Calculated elastic constant C44 and lattice parameter a for crystals with the rock-salt structure

The table lists 7 crystals with the rock-salt structure with their elastic constant C44 and lattice parameter a. All values were calculated with PBEsol in CP2K.

```
crystal  C44 (GPa)  a (Å)
InAs         16.56   5.69
CoSe         18.84   4.88
LaAs         29.63   6.15
InP          29.64   5.49
InC          55.82   4.79
InN         120.07   4.68
ScN         170.15   4.47
```

On the whole, the elastic constant C44 is lower where the lattice parameter a is larger. This is a tendency, not a law. Not every pair follows this. LaAs has a lattice parameter a of 6.15 Å, and InAs one of 5.69 Å. The elastic constant C44 of LaAs is higher, however, at 29.63 GPa compared with 16.56 GPa. At the top of the range lies ScN, with an elastic constant C44 of 170.15 GPa. At the bottom lies InAs, with 16.56 GPa.